9 point defects in crystals that contain tin with their change in volume per atom, density of states near the Fermi level and distance to the site's neighbours, calculated with PBEsol in the unnamed plane-wave code.

```
crystal        crystal structure                      defect  change in volume (%)  DOS within 0.4 eV of the Fermi level (states/eV per atom)  mean distance to neighbours (Å)
Ag2HgSnTe2Se2               Fmm2  Ga-doped, cell of 32 atoms                -1.763                                                      0.241                           2.5366
Rh2Sn                       Pnma  Al-doped, cell of 24 atoms                -1.619                                                      0.730                           2.6606
Cd2SnSe2S                   P3m1                      25% Ga                -1.605                                                      0.201                           2.7572
Cu3Sn                   P6_3/mmc                    8.33% Co                -1.256                                                      0.419                           2.6674
Ti2Sn                   P6_3/mmc                      25% Sb                -0.209                                                      0.986                           2.8983
Ni4CuAuSn2                  R-3m                    6.25% Co                -0.029                                                      0.589                           2.7890
ZrTiSn2                   Pmn2_1  In-doped, cell of 32 atoms                 0.045                                                      0.533                           2.9944
Si7Sn5                        Cm                    14.3% As                 1.479                                                      0.252                           2.6878
Au5Sn                        R32                      20% Ga                 2.673                                                      0.303                           3.0359
```

Change in volume per atom ranges from -1.763 % for Ga-doped Ag2HgSnTe2Se2 to 2.673 % for Au5Sn with 20% Ga. Distance to the site's neighbours and change in volume per atom tend to rise together in this table. Against the trend, Ti2Sn with 25% Sb has a larger distance to the site's neighbours than Si7Sn5 with 14.3% As, 2.8983 Å against 2.6878 Å, while its change in volume per atom of -0.209 % is smaller than the 1.479 % of Si7Sn5 with 14.3% As.